### Values of volume per atom, density and net spin moment per atom for crystals of space group P4/mmm

With LDA in SIESTA 5.4.2, the volume per atom, density and net spin moment per atom were calculated for 7 crystals of space group P4/mmm, and the table collects the results. Only the mean atomic mass is taken directly from the formula.

\begin{tabular}{lrrrr}
\hline
crystal & mean atomic mass (u) & volume per atom (Å³) & density (g/cm³) & net moment per atom (μB) \\
\hline
Mn2InAu & 105.4 & 15.486 & 11.30 & 0.000 \\
MnSn2 & 97.5 & 20.915 & 7.74 & 0.933 \\
NbFePb2O6 & 65.9 & 12.017 & 9.11 & 0.272 \\
ScCrGa2 & 59.1 & 15.053 & 6.52 & 0.613 \\
Mn6InSnC2 & 58.7 & 11.188 & 8.71 & 0.706 \\
CaCoO2 & 32.8 & 10.737 & 5.07 & 0.402 \\
CaFeO2 & 32.0 & 10.844 & 4.90 & 0.655 \\
\hline
\end{tabular}

The mean atomic mass and the volume per atom tend to increase together across the table. An exception is Mn2InAu: its mean atomic mass is higher than that of MnSn2 (105.4 u against 97.5 u), yet its volume per atom is smaller (15.486 Å³ against 20.915 Å³).